# Table of effective electron mass and mean nearest-neighbour distance for crystals that contain copper

This table gives calculated effective electron mass and mean nearest-neighbour distance for 6 crystals that contain copper. The method is PBEsol, and the program is Quantum ESPRESSO 7.5.

| crystal | electron mass (mₑ) | mean nearest-neighbour distance (Å) |
|---|---|---|
| AlGaCu2S4 (I-4) | 0.18 | 2.27 |
| LiCu7O4 (C2/m) | 4.83 | 1.82 |
| ScGaCu2O4 (P-6m2) | 0.59 | 1.88 |
| AlGaCu2O4 (P2/m) | 0.57 | 1.87 |
| Cu2SiO3 (Cmc2_1) | 0.72 | 1.71 |
| BaCu2O2 (I4_1/amd) | 0.33 | 1.98 |

The mean nearest-neighbour distance and the effective electron mass tend to move in opposite directions: a larger mean nearest-neighbour distance usually comes with a smaller effective electron mass. The tendency does not hold for LiCu7O4 and Cu2SiO3. The mean nearest-neighbour distance of LiCu7O4 is larger (1.82 Å against 1.71 Å), but its effective electron mass is larger (4.83 mₑ against 0.72 mₑ). Of all entries, AlGaCu2S4 shows the largest mean nearest-neighbour distance and Cu2SiO3 the smallest mean nearest-neighbour distance.